## Density, mean nearest-neighbour distance and band gap for a set of crystals of space group P3m1 that contain selenium

This table holds the density, mean nearest-neighbour distance and band gap that I calculated for 10 crystals of space group P3m1 that contain selenium. The calculations were done with r2SCAN in GPAW 26.7.0. Unlike the other values, the mean atomic mass follows from the formula alone.

```
crystal     density (g/cm³)  mean atomic mass (u)  mean nearest-neighbour distance (Å)  band gap (eV)
Hg4Se3S                7.68                   134                                 2.64          0.000
Ge2PbTe2Se             6.65                   114                                 2.85          0.819
Sb8TeSe3               6.24                   112                                 2.90          0.000
MgCdHgSe3              5.62                    96                                 2.62          0.716
Cd4Se3S                5.35                    90                                 2.61          1.120
ZnSe                   5.31                    72                                 2.45          1.921
Zn4Se3S                5.05                    66                                 2.40          1.997
ZnBeSe2                4.85                    58                                 2.29          2.893
MgZnCdSe3              4.70                    73                                 2.52          1.586
CaZnCdSe3              4.40                    76                                 2.58          1.456
```

Of all the crystals, Sb8TeSe3 has the largest mean nearest-neighbour distance, at 2.90 Å, and ZnBeSe2 has the smallest, at 2.29 Å. Crystals with a larger mean nearest-neighbour distance mostly have a smaller band gap. This does not hold for Ge2PbTe2Se and Hg4Se3S. Although Ge2PbTe2Se has the larger mean nearest-neighbour distance (2.85 Å against 2.64 Å), its band gap of 0.819 eV is larger than that of Hg4Se3S, 0.000 eV. The series Zn4Se3S 2.40 Å, Cd4Se3S 2.61 Å, Hg4Se3S 2.64 Å shows the mean nearest-neighbour distance rising at each step down the group.